**Computed values of density of states near the Fermi level and Fermi velocity for crystals of space group R-3m that contain niobium**

Calculations with PBE in Elk gave the density of states near the Fermi level and Fermi velocity of 7 crystals of space group R-3m that contain niobium, which are collected in this table. The mean atomic mass in the table was not a result of the calculations but followed from the formula.

| crystal | DOS within 0.2 eV of the Fermi level (states/eV per atom) | mean Fermi velocity (×10⁵ m/s) | mean atomic mass (u) |
|---|---|---|---|
| TaNbC2 | 0.34 | 7.4 | 74 |
| TiNbN2 | 0.43 | 7.1 | 42 |
| HfNbC2 | 0.32 | 6.3 | 74 |
| NbCu | 0.90 | 5.2 | 78 |
| NbMn | 0.99 | 4.5 | 74 |
| NbCr | 1.13 | 4.3 | 72 |
| TiNb | 1.63 | 3.9 | 70 |

Where the Fermi velocity was higher, the density of states near the Fermi level was usually lower. One counterexample was TaNbC2, whose Fermi velocity of 7.4 ×10⁵ m/s was higher than that of HfNbC2, at 6.3 ×10⁵ m/s. Its density of states near the Fermi level, 0.34 states/eV per atom, was nevertheless higher than the 0.32 states/eV per atom found for HfNbC2. The calculated Fermi velocity was highest for TaNbC2 (7.4 ×10⁵ m/s) and lowest for TiNb (3.9 ×10⁵ m/s).